Calculated Fermi velocity, density of states near the Fermi level, volume per atom and maximum zone-centre phonon frequency without LO shift are given for 7 crystals of the CsCl type. The calculations were done with PW91 in GPAW 26.7.0.

| crystal | mean Fermi velocity (×10⁵ m/s) | DOS within 0.2 eV of the Fermi level (states/eV per atom) | volume per atom (Å³) | max. phonon at Γ, no LO shift (cm⁻¹) |
|---|---|---|---|---|
| CoPt | 2.52 | 1.645 | 13.8 | 191.1 |
| CoSi | 2.55 | 0.815 | 10.9 | 253.2 |
| YZn | 2.98 | 1.144 | 22.8 | 139.2 |
| IrSi | 3.30 | 1.155 | 13.6 | 163.8 |
| LaZn | 4.06 | 1.064 | 26.5 | 112.9 |
| NiSi | 6.96 | 0.328 | 11.5 | 202.5 |
| AlPt | 10.20 | 0.332 | 14.8 | 204.2 |

The volume per atom and the maximum zone-centre phonon frequency without LO shift tend to move in opposite directions. A larger volume per atom is mostly found with a lower maximum zone-centre phonon frequency without LO shift. AlPt is an exception. Its volume per atom is larger than that of IrSi (14.8 Å³ against 13.6 Å³). Yet its maximum zone-centre phonon frequency without LO shift, 204.2 cm⁻¹, is higher than that of IrSi, 163.8 cm⁻¹. At the top of the range in maximum zone-centre phonon frequency without LO shift stands CoSi, with 253.2 cm⁻¹. At the bottom stands LaZn, with 112.9 cm⁻¹.